## Density and volume per atom of crystals of space group Fmmm

For 15 crystals of space group Fmmm I calculated the density and volume per atom with PBE, using the unnamed code, and collected the results below. Mean atomic mass is listed for reference. It follows from the formula.

```
crystal  density (g/cm³)  mean atomic mass (u)  volume per atom (Å³)
Be                   1.9                   9.0                   7.9
Mg                   1.8                  24.3                  23.0
S                    2.1                  32.1                  25.4
Be2CdS               4.0                  40.6                  17.1
MgZr2O3              3.7                  42.5                  19.3
Ti                   4.3                  47.9                  18.7
V                    6.1                  50.9                  13.9
Zn                   6.6                  65.4                  16.4
WMo2Ge6              9.7                  90.2                  15.4
W2MoGe6             10.8                  99.9                  15.4
HgH                  5.6                 100.8                  29.8
GeSn2                6.8                 103.3                  25.1
TlF                  8.5                 111.7                  21.7
Cd                   8.0                 112.4                  23.3
Sn                   7.2                 118.7                  27.4
```

Of all the crystals here, Mg has the lowest density, 1.8 g/cm³, and W2MoGe6 the highest, 10.8 g/cm³. Crystals with a higher mean atomic mass mostly have a higher density as well, though not in every case. Sn and W2MoGe6 go against this. Sn has the higher mean atomic mass of the two (118.7 u against 99.9 u), yet its density is lower: 7.2 g/cm³ against 10.8 g/cm³. Why is Sn less dense than W2MoGe6 when its atoms are heavier? They take up more room, 27.4 Å³ per atom compared with 15.4 Å³. Since density is the mean atomic mass divided by the volume per atom, that is enough to explain it. The same thing happens with GeSn2 and WMo2Ge6. With 103.3 u, GeSn2 has the higher mean atomic mass (against 90.2 u for WMo2Ge6), but its density is lower: 6.8 g/cm³ against 9.7 g/cm³. Density is mean atomic mass over volume per atom. For GeSn2 the atoms are heavier than for WMo2Ge6, but the volume per atom is larger too, 25.1 Å³ against 15.4 Å³, and by enough to make GeSn2 the less dense of the two. 3 of the crystals contain germanium. Their density averages 9.1 g/cm³, while the others come to 5.0 g/cm³.